## Calculated distance to the site's neighbours and density of states near the Fermi level of gallium-doped crystals

This table holds 10 gallium-doped crystals. The distance to the site's neighbours and density of states near the Fermi level shown for each were calculated with HISS in the unnamed plane-wave code.

| crystal | crystal structure | defect | mean distance to neighbours (Å) | DOS within 0.4 eV of the Fermi level (states/eV per atom) |
|---|---|---|---|---|
| Si6GeC | R3m | Ga-doped, cell of 32 atoms | 2.291 | 0.10 |
| W2B | I4/mcm | Ga-doped, cell of 24 atoms | 2.465 | 0.38 |
| Ti10Si3Ge3 | P-62m | Ga-doped, cell of 32 atoms | 2.742 | 0.39 |
| InPt7 | Fm-3m | Ga-doped, cell of 64 atoms | 2.754 | 0.85 |
| Mo3Sn | Pm-3n | Ga-doped, cell of 32 atoms | 2.758 | 0.42 |
| Al5Mo | R-3c | Ga-doped, cell of 48 atoms | 2.782 | 0.20 |
| Nb3In | Pm-3n | Ga-doped, cell of 32 atoms | 2.865 | 0.97 |
| Nb3Sn | Pm-3n | Ga-doped, cell of 32 atoms | 2.869 | 0.90 |
| Zr5Si3 | P6_3/mcm | Ga-doped, cell of 32 atoms | 2.940 | 0.35 |
| La4InTe3 | I4/mmm | Ga-doped, cell of 32 atoms | 3.147 | 0.31 |

Of all entries, Ga-doped La4InTe3 has the largest distance to the site's neighbours, at 3.147 Å, and Ga-doped Si6GeC the smallest, at 2.291 Å. Density of states near the Fermi level does not follow distance to the site's neighbours here in any way I can make out. Among the 3 crystals that contain indium, the distance to the site's neighbours averages 2.922 Å. The remaining crystals average 2.692 Å. A similar distance to the site's neighbours does not guarantee a similar density of states near the Fermi level. For Ga-doped InPt7 I get 2.754 Å and 0.85 states/eV per atom, for Ga-doped Mo3Sn 2.758 Å and 0.42 states/eV per atom.